# A worked example: ionisation energy and surface energy in films with (001) faces

We calculated the ionisation energy and surface energy of 17 films with (001) faces with r2SCAN, running the calculations in VASP. The table gathers the results.

```
crystal      crystal structure    film  ionisation energy (eV)  surface energy (J/m²)
BiS2(001)                 C2/m   4.4 Å                     5.7                  0.121
CdCl2(001)                Pnnm   3.9 Å                     8.2                  0.167
BaBr2(001)                Pnma  14.8 Å                     6.6                  0.250
NaIO4(001)              I4_1/a  11.7 Å                     8.7                  0.251
AgReO4(001)             I4_1/a   5.8 Å                     7.3                  0.268
Cs3HF2(001)               Immm  19.2 Å                     3.0                  0.304
Ag4WO4(001)             I4/mmm   4.8 Å                     5.4                  0.333
SnS2(001)                Fd-3m   5.3 Å                     6.2                  0.377
BaCeO3(001)               Pnma  12.4 Å                     5.3                  0.928
MgZnO2(001)           I4_1/amd   8.5 Å                     4.6                  0.943
YSc4N5(001)               I4/m   6.8 Å                     3.5                  1.251
AlN(001)             rock salt   6.1 Å                     5.0                  1.556
Rh2WO6(001)           P4_2/mnm  18.0 Å                     4.3                  1.645
GeO2(001)             P4_12_12  18.0 Å                     8.3                  1.691
TaNO(001)               P2_1/c   7.7 Å                     7.1                  1.799
SiO2(001)                 C2/c  13.7 Å                     7.0                  2.377
SiGeO4(001)            P-42_1m  16.8 Å                     6.6                  2.777
```

If you look for a link between surface energy and ionisation energy here, you will not find a clear one. Start by finding the ends of the range. SiGeO4(001) has the highest surface energy in the table, 2.777 J/m², and BiS2(001) has the lowest surface energy, 0.121 J/m².